## Volume per atom and density across crystals of space group P4/mmm

The volume per atom and density below are computed values. We got them with EAM in LAMMPS, for 8 crystals of space group P4/mmm. The mean atomic mass isn't a calculated result. It follows straight from the formula.

| crystal | volume per atom (Å³) | mean atomic mass (u) | density (g/cm³) |
|---|---|---|---|
| Ta3W | 17.345 | 182 | 17.392 |
| AgPb | 23.724 | 158 | 11.027 |
| TaMo | 16.666 | 138 | 13.794 |
| TiTa | 17.506 | 114 | 10.852 |
| Co6PdPt | 12.065 | 82 | 11.271 |
| FeNiPd2 | 13.263 | 82 | 10.247 |
| Fe6CoPd5 | 13.079 | 77 | 9.798 |
| Al3Pt | 15.600 | 69 | 7.346 |

The volume per atom runs from 12.065 Å³ for Co6PdPt up to 23.724 Å³ for AgPb. Put the mean atomic mass next to the volume per atom. Mostly, when one goes up, so does the other. But look at Co6PdPt and Al3Pt. Co6PdPt has the higher mean atomic mass, 82 u against 69 u. Yet its volume per atom is smaller: 12.065 Å³ against 15.600 Å³.